Using SevenNet with SevenNet-l3i5, shear modulus and maximum zone-centre phonon frequency without LO shift were calculated for 9 crystals of space group P3m1. The table gives the results.

| crystal | shear modulus (GPa) | max. phonon at Γ, no LO shift (cm⁻¹) |
|---|---|---|
| Si5SnC6 | 115 | 881.98 |
| Zr3WMo2N6 | 98 | 624.61 |
| CaZn3O4 | 23 | 576.68 |
| Al3As2P | 34 | 415.11 |
| Si5GeSn2 | 30 | 401.13 |
| TaNbMo2P4 | 99 | 390.25 |
| Zn5Cd3S8 | 21 | 313.61 |
| Zn2CdHg3S6 | 16 | 303.86 |
| MgZn2CdTe4 | 15 | 244.78 |

Between MgZn2CdTe4 (244.78 cm⁻¹) and Si5SnC6 (881.98 cm⁻¹) lies the whole spread of maximum zone-centre phonon frequency without LO shift in this table. A higher maximum zone-centre phonon frequency without LO shift tends to come with a higher shear modulus in this set. Not every pair fits. CaZn3O4 has 576.68 cm⁻¹ for the maximum zone-centre phonon frequency without LO shift and TaNbMo2P4 has 390.25 cm⁻¹, but the shear modulus of CaZn3O4 (23 GPa) is lower than that of TaNbMo2P4 (99 GPa). Averaged over the 3 crystals that contain cadmium, the maximum zone-centre phonon frequency without LO shift is 287.42 cm⁻¹, against 548.29 cm⁻¹ for the rest.